**Crystals of space group P-31m that contain tellurium: lattice parameter c and formation energy**

The table covers 7 crystals of space group P-31m that contain tellurium. For each one it lists the lattice parameter c and formation energy, as calculated in VASP 6.6.1 with rev-vdW-DF2.

| crystal | c (Å) | formation energy (eV/atom) |
|---|---|---|
| GaGeTe3 | 7.06 | −0.101 |
| TlGeTe3 | 6.81 | −0.031 |
| InGeTe3 | 7.12 | −0.163 |
| AlSnTe3 | 7.29 | −0.218 |
| AlPbTe3 | 6.62 | −0.136 |
| AlGeTe3 | 7.12 | −0.235 |
| InSiTe3 | 7.11 | −0.187 |

If we sort the table by formation energy, TlGeTe3 comes out on top with −0.031 eV/atom and AlGeTe3 at the bottom with −0.235 eV/atom. A larger lattice parameter c usually goes with a lower formation energy in this table. This is a tendency, and it has exceptions. A counterexample is GaGeTe3, which has a larger lattice parameter c than AlPbTe3 (7.06 Å against 6.62 Å) and still a formation energy that is higher (−0.101 eV/atom against −0.136 eV/atom). Among the crystals that contain aluminium, of which there are 3, the formation energy averages −0.196 eV/atom. The rest of the table averages −0.120 eV/atom.